**Exercise on crystals of space group Pm: Young's modulus, volume per atom and density**

For this exercise we calculated the Young's modulus, volume per atom and density of 8 crystals of space group Pm with PET-MAD-S 1.6, using UPET, and collected the results in the table. The mean atomic mass is included for comparison. It is taken from the formula and does not depend on the calculations.

<table>
<tr><th>crystal</th><th>Young's modulus (GPa)</th><th>volume per atom (Å³)</th><th>density (g/cm³)</th><th>mean atomic mass (u)</th></tr>
<tr><td>Si8GeSnC10</td><td>377.19</td><td>11.1</td><td>4.020</td><td>26.81</td></tr>
<tr><td>Pd6Pt2Si7Ge</td><td>179.66</td><td>15.0</td><td>8.989</td><td>81.12</td></tr>
<tr><td>Pd4Si3Ge</td><td>158.31</td><td>15.1</td><td>8.005</td><td>72.82</td></tr>
<tr><td>TaSi5Ge4C2</td><td>145.40</td><td>16.3</td><td>5.392</td><td>52.99</td></tr>
<tr><td>GaIn3Tl4C6</td><td>90.93</td><td>17.8</td><td>8.696</td><td>93.13</td></tr>
<tr><td>Zn6Be4Te6SeS3</td><td>76.66</td><td>22.9</td><td>4.968</td><td>68.45</td></tr>
<tr><td>Al5InSb5As</td><td>67.44</td><td>29.3</td><td>4.413</td><td>77.79</td></tr>
<tr><td>Cs3RbBa4I12</td><td>14.04</td><td>49.6</td><td>4.279</td><td>127.82</td></tr>
</table>

If you rank the crystals by Young's modulus and then by volume per atom, the second list is the first read backwards. Not all of these crystals need be possible to make. The calculations do not settle that question, and some entries exist only on paper.